Point defects in crystals that contain nitrogen: distance to the site's neighbours and change in volume per atom

Here we look at 6 point defects in crystals that contain nitrogen. Their distance to the site's neighbours and change in volume per atom were calculated with PBEsol, using VASP 6.6.1, and are given in the table.

| crystal | crystal structure | defect | mean distance to neighbours (Å) | change in volume (%) |
|---|---|---|---|---|
| B2PN | R3m | Si-doped, cell of 28 atoms | 1.92 | −0.05 |
| TaNbN2 | Pmm2 | 25% O | 2.24 | 0.72 |
| YScN2 | C2/m | 25% C | 2.40 | 2.63 |
| YSc2In2N5 | R-3m | 20% C | 2.41 | 2.26 |
| Sc2AlN3 | P-3m1 | 3.7% Si | 2.44 | 3.03 |
| Ta3Nb3CN5 | P4mm | 5% Se | 2.53 | 3.53 |

Of all the crystals in the table, Ta3Nb3CN5 with 5% Se has the largest distance to the site's neighbours (2.53 Å) and Si-doped B2PN the smallest (1.92 Å). In general, the change in volume per atom and the distance to the site's neighbours go up together, although not in every case. YScN2 with 25% C and YSc2In2N5 with 20% C depart from this pattern. The change in volume per atom is larger for YScN2 with 25% C (2.63 %) than for YSc2In2N5 with 20% C (2.26 %), yet the distance to the site's neighbours of YScN2 with 25% C, at 2.40 Å, is smaller than the 2.41 Å found for YSc2In2N5 with 20% C.